### Results for single layers that contain oxygen: electron affinity, ionisation energy and band gap

The following values are calculated, not measured: electron affinity, ionisation energy and band gap for 6 single layers that contain oxygen, obtained with rSCAN in GPAW 26.7.0.

```
crystal  electron affinity (eV)  ionisation energy (eV)  band gap (eV)
CdH2O2                     1.84                     4.7            2.9
SnO                        2.48                     5.9            3.4
ZnH2O2                     1.21                     4.1            2.9
PbO                        1.85                     5.0            3.2
CaH2O2                     0.85                     5.3            4.5
MgH2O2                     0.81                     4.9            4.1
```

The ionisation energy ranges from 4.1 eV for ZnH2O2 to 5.9 eV for SnO. As a rule, though not without exceptions, a higher ionisation energy goes together with a larger band gap in this table. This does not hold for SnO and CaH2O2. Although the ionisation energy of SnO is higher (5.9 eV compared with 5.3 eV), its band gap is smaller (3.4 eV compared with 4.5 eV).